# Results for films with (11-20) faces that contain zirconium (surface energy, work function, density of states near the Fermi level and mean nearest-neighbour distance)

For this table I ran VASP 6.6.1 with PBEsol on 10 films with (11-20) faces that contain zirconium and took their surface energy, work function, density of states near the Fermi level and mean nearest-neighbour distance from the output.

```json
[
  {"crystal": "BaLu2Zr(11-20)", "crystal structure": "P-6m2", "film": "5.2 Å", "surface energy (J/m²)": 0.805, "work function (eV)": 2.60, "DOS within 0.2 eV of the Fermi level (states/eV per atom)": 1.358, "mean nearest-neighbour distance (Å)": 3.24},
  {"crystal": "MgZr(11-20)", "crystal structure": "R-3m", "film": "6.1 Å", "surface energy (J/m²)": 1.453, "work function (eV)": 3.45, "DOS within 0.2 eV of the Fermi level (states/eV per atom)": 1.163, "mean nearest-neighbour distance (Å)": 2.91},
  {"crystal": "ZrAs(11-20)", "crystal structure": "P6_3/mmc", "film": "7.6 Å", "surface energy (J/m²)": 1.589, "work function (eV)": 4.10, "DOS within 0.2 eV of the Fermi level (states/eV per atom)": 0.581, "mean nearest-neighbour distance (Å)": 2.61},
  {"crystal": "Zr2SnC(11-20)", "crystal structure": "P6_3/mmc", "film": "5.0 Å", "surface energy (J/m²)": 2.107, "work function (eV)": 3.34, "DOS within 0.2 eV of the Fermi level (states/eV per atom)": 0.621, "mean nearest-neighbour distance (Å)": 2.38},
  {"crystal": "ZrN(11-20)", "crystal structure": "NiAs type", "film": "11.1 Å", "surface energy (J/m²)": 2.772, "work function (eV)": 3.74, "DOS within 0.2 eV of the Fermi level (states/eV per atom)": 0.560, "mean nearest-neighbour distance (Å)": 2.20},
  {"crystal": "ZrHfCN(11-20)", "crystal structure": "P3m1", "film": "9.6 Å", "surface energy (J/m²)": 3.081, "work function (eV)": 3.55, "DOS within 0.2 eV of the Fermi level (states/eV per atom)": 0.452, "mean nearest-neighbour distance (Å)": 2.18},
  {"crystal": "ZrTaC2(11-20)", "crystal structure": "R-3m", "film": "4.8 Å", "surface energy (J/m²)": 3.704, "work function (eV)": 3.83, "DOS within 0.2 eV of the Fermi level (states/eV per atom)": 0.498, "mean nearest-neighbour distance (Å)": 2.18},
  {"crystal": "ZrTiN2(11-20)", "crystal structure": "R-3m", "film": "9.3 Å", "surface energy (J/m²)": 2.781, "work function (eV)": 2.78, "DOS within 0.2 eV of the Fermi level (states/eV per atom)": 0.371, "mean nearest-neighbour distance (Å)": 2.09},
  {"crystal": "ZrVC2(11-20)", "crystal structure": "R-3m", "film": "4.7 Å", "surface energy (J/m²)": 3.225, "work function (eV)": 3.88, "DOS within 0.2 eV of the Fermi level (states/eV per atom)": 0.523, "mean nearest-neighbour distance (Å)": 2.07},
  {"crystal": "ZrVWC2(11-20)", "crystal structure": "R3m", "film": "7.7 Å", "surface energy (J/m²)": 3.103, "work function (eV)": 3.56, "DOS within 0.2 eV of the Fermi level (states/eV per atom)": 0.648, "mean nearest-neighbour distance (Å)": 2.05}
]
```

Where the mean nearest-neighbour distance is larger, the surface energy is mostly lower. I'd point out ZrTaC2(11-20) and ZrVWC2(11-20) as a counterexample. ZrTaC2(11-20) has a mean nearest-neighbour distance of 2.18 Å and ZrVWC2(11-20) one of 2.05 Å, while their surface energies are 3.704 J/m² and 3.103 J/m², so the surface energy of ZrTaC2(11-20) is higher. For the 5 crystals that contain carbon I get a mean surface energy of 3.044 J/m², against 1.880 J/m² for all the others. Of all the crystals here, ZrTaC2(11-20) has the highest surface energy, 3.704 J/m², and BaLu2Zr(11-20) the lowest surface energy, 0.805 J/m².